For 18 point defects in crystals that contain aluminium, the maximum shift of a host atom and outward shift of the neighbours were calculated with PBEsol. The calculations were done in the unnamed code. The table shows the results.

| crystal | crystal structure | defect | max. shift of a host atom (Å) | mean outward shift of neighbours (Å) |
|---|---|---|---|---|
| AlRu | CsCl type | Ru-on-Al antisite, cell of 32 atoms | 0.0 | -0.004 |
| AlGa2In3N6 | Cm | Ga-on-In antisite (site 1 of 3), cell of 36 atoms | 0.2 | -0.154 |
| AlGaIn2SbAs3 | Pm | Sb-on-Al antisite, cell of 32 atoms | 0.3 | 0.269 |
| Al6GaP7 | Cm | P vacancy (site 6 of 7), cell of 41 atoms | 0.3 | -0.216 |
| Al2GaInO6 | R3 | Ga-on-Al antisite (site 2 of 2), cell of 40 atoms | 0.1 | 0.057 |
| AlSb | zinc blende | Sb-on-Al antisite, cell of 54 atoms | 0.2 | 0.245 |
| AlGaCu2O4 | C2/m | O vacancy (next to 3 Al and 1 Cu), +2.4% biaxial strain in the (10-10) plane, cell of 31 atoms | 0.3 | -0.076 |
| Al4NiPt3 | R3 | Ni vacancy, cell of 31 atoms | 0.1 | -0.007 |
| GaAlSb2 | P3m1 | Sb-on-Ga antisite (site 3 of 3), cell of 36 atoms | 0.3 | 0.263 |
| La2Al2I | P6_3/mmc | I vacancy, cell of 29 atoms | 0.1 | -0.048 |
| Sc3AlCu2 | P4/mmm | Al-on-Cu antisite, cell of 24 atoms | 0.2 | 0.057 |
| LiAl10CuO16 | P2/m | O vacancy (site 1 of 6), cell of 27 atoms | 0.1 | -0.030 |
| La2MgZn3Al4 | P-4m2 | Zn vacancy (4-fold site), cell of 29 atoms | 0.1 | -0.004 |
| Al2Ga3InAs4P2 | P1 | Al vacancy (site 1 of 4), cell of 23 atoms | 0.5 | -0.268 |
| AlGaPN | R3m | P vacancy, cell of 51 atoms | 0.5 | 0.193 |
| Al5Rh2 | P6_3/mmc | Rh vacancy (9-fold site), cell of 27 atoms | 0.2 | -0.079 |
| Hf2AlN | P6_3/mmc | N-on-Al antisite, cell of 32 atoms | 0.2 | -0.027 |
| AlGa3In3Sb7 | R3m | Ga-on-Sb antisite (site 6 of 7), cell of 42 atoms | 0.2 | -0.165 |

The table spans values of the outward shift of the neighbours from -0.268 Å to 0.269 Å. The top value is found for the Sb-on-Al antisite in AlGaIn2SbAs3. The bottom value is found for the Al vacancy in Al2Ga3InAs4P2. In this table, the outward shift of the neighbours and the maximum shift of a host atom are not clearly related. I split the table into two groups. The 4 crystals that contain antimony have a mean outward shift of the neighbours of 0.153 Å. For the rest, the mean is -0.043 Å.